## Table of minimum direct gaps, crystals that contain phosphorus

This table covers 8 crystals that contain phosphorus. The columns give minimum direct gaps, calculated with HSE06@PBE in GPAW. The crystal structures were relaxed beforehand with r2SCAN, a different method. Unlike the other values, the mean atomic mass is fixed by the formula.

```
crystal     structure  minimum direct gap (eV)  mean atomic mass (u)
B4PN3              Cm                     1.94                    15
GaIn2P3          Imm2                     1.54                    65
AlInP2          P-4m2                     2.14                    51
KPTeH2O3           Cm                     4.14                    31
InBAsP         Pmn2_1                     0.88                    58
Al3GaAs2P2         Pm                     2.13                    45
BaCd2P2         P-3m1                     1.40                    85
SrCaZn4P4        C2/m                     1.76                    51
```

Sorted by minimum direct gap, the crystals show a mostly falling mean atomic mass. A crystal with a larger minimum direct gap usually has a lower mean atomic mass. Compare AlInP2 and B4PN3. For AlInP2, the minimum direct gap is 2.14 eV, for B4PN3 it is 1.94 eV. So the minimum direct gap of AlInP2 is larger. But the mean atomic mass of AlInP2, 51 u, is higher than that of B4PN3, 15 u.